How crystals that contain tellurium compare in formation energy, density and volume per atom

None of the numbers below were measured. The formation energy, density and volume per atom of these 18 crystals that contain tellurium were calculated with PBE+D3(BJ) in SIESTA 5.4.2.

```json
[
  {"crystal": "BaCuTeF", "structure": "P4/nmm", "formation energy (eV/atom)": -2.02, "density (g/cm³)": 6.4, "volume per atom (Å³)": 22.5},
  {"crystal": "MgTe", "structure": "wurtzite", "formation energy (eV/atom)": -0.79, "density (g/cm³)": 3.8, "volume per atom (Å³)": 33.5},
  {"crystal": "Mg4CdTe5", "structure": "R3m", "formation energy (eV/atom)": -0.70, "density (g/cm³)": 4.1, "volume per atom (Å³)": 33.9},
  {"crystal": "Ga8TeSe6S", "structure": "Cm", "formation energy (eV/atom)": -0.57, "density (g/cm³)": 5.0, "volume per atom (Å³)": 24.8},
  {"crystal": "Mg2Zn2Te3Se", "structure": "Pm", "formation energy (eV/atom)": -0.56, "density (g/cm³)": 4.6, "volume per atom (Å³)": 28.9},
  {"crystal": "Ga4TeSe3", "structure": "Cm", "formation energy (eV/atom)": -0.51, "density (g/cm³)": 5.1, "volume per atom (Å³)": 26.0},
  {"crystal": "ZnIn2TeSe3", "structure": "Cm", "formation energy (eV/atom)": -0.49, "density (g/cm³)": 5.4, "volume per atom (Å³)": 29.0},
  {"crystal": "Mg3Ag2Te4", "structure": "P-43m", "formation energy (eV/atom)": -0.46, "density (g/cm³)": 4.8, "volume per atom (Å³)": 30.9},
  {"crystal": "Cd2TeS", "structure": "P3m1", "formation energy (eV/atom)": -0.45, "density (g/cm³)": 5.5, "volume per atom (Å³)": 29.2},
  {"crystal": "In4Te2SeS", "structure": "P3m1", "formation energy (eV/atom)": -0.40, "density (g/cm³)": 5.4, "volume per atom (Å³)": 32.0},
  {"crystal": "Zn6Te4SeS", "structure": "C222", "formation energy (eV/atom)": -0.38, "density (g/cm³)": 5.3, "volume per atom (Å³)": 26.4},
  {"crystal": "ZnIn2Te3Se", "structure": "Cm", "formation energy (eV/atom)": -0.35, "density (g/cm³)": 5.6, "volume per atom (Å³)": 32.2},
  {"crystal": "Ga3InTe4", "structure": "P3m1", "formation energy (eV/atom)": -0.30, "density (g/cm³)": 5.6, "volume per atom (Å³)": 31.1},
  {"crystal": "BiSbTeSe2", "structure": "R3m", "formation energy (eV/atom)": -0.27, "density (g/cm³)": 6.9, "volume per atom (Å³)": 29.7},
  {"crystal": "CdHgTeSe", "structure": "R3m", "formation energy (eV/atom)": -0.27, "density (g/cm³)": 6.7, "volume per atom (Å³)": 32.1},
  {"crystal": "HgPbTeSe", "structure": "P3m1", "formation energy (eV/atom)": -0.20, "density (g/cm³)": 6.7, "volume per atom (Å³)": 38.2},
  {"crystal": "Hg4TeSe3", "structure": "P-43m", "formation energy (eV/atom)": -0.20, "density (g/cm³)": 7.8, "volume per atom (Å³)": 31.0},
  {"crystal": "Hg8Te6SeS", "structure": "Amm2", "formation energy (eV/atom)": -0.17, "density (g/cm³)": 8.0, "volume per atom (Å³)": 32.1}
]
```

Of all the crystals here, Hg8Te6SeS has the highest formation energy (-0.17 eV/atom) and BaCuTeF the lowest (-2.02 eV/atom). Here density and formation energy go hand in hand. Where the density is higher, the formation energy is usually higher too.

BaCuTeF and Mg3Ag2Te4 go against this trend. BaCuTeF has the higher density (6.4 g/cm³ against 4.8 g/cm³), yet its formation energy is lower, at -2.02 eV/atom against -0.46 eV/atom. Among the 12 crystals that contain selenium, the mean formation energy is -0.36 eV/atom. The remaining crystals average -0.79 eV/atom.

Not all of these crystals are necessarily real. Calculations of this kind do not show which ones can be made, and a few exist only on paper.